Mean nearest-neighbour distance and surface energy of films that contain tungsten: Calculated Values

The table lists the mean nearest-neighbour distance and surface energy of 9 films that contain tungsten, calculated with PET-MAD-S 1.6 in UPET.

| crystal | crystal structure | film | mean nearest-neighbour distance (Å) | surface energy (J/m²) |
|---|---|---|---|---|
| TiW2CN2(11-20) | P-6m2 | 8.6 Å | 2.088 | 3.3 |
| WMoSi4(110) | C2/m | 11.8 Å | 2.550 | 2.3 |
| WAs2(110) | C2/m | 6.2 Å | 2.553 | 1.2 |
| W2SiC(11-20) | P-6m2 | 8.9 Å | 2.227 | 3.1 |
| Ta2W2Mo(110) | I4mm | 4.6 Å | 2.589 | 3.1 |
| WSnTe2S2(110) | Imm2 | 16.1 Å | 2.545 | 0.3 |
| TaWSi(010) | Ima2 | 12.0 Å | 2.523 | 3.4 |
| CuPt2W(110) | P4/mmm | 7.8 Å | 2.652 | 2.6 |
| YWN3(001) | C2/c | 5.8 Å | 1.936 | 1.5 |

At 3.4 J/m², the surface energy of TaWSi(010) is the highest in the set, and at 0.3 J/m², that of WSnTe2S2(110) is the lowest. The surface energy does not follow the mean nearest-neighbour distance in any clear way here. Averaged over the 3 crystals that contain silicon, the surface energy is 2.9 J/m², against 2.0 J/m² for the rest. With almost equal mean nearest-neighbour distances of 2.545 Å and 2.523 Å, the crystals WSnTe2S2(110) and TaWSi(010) still differ in surface energy, at 0.3 J/m² and 3.4 J/m².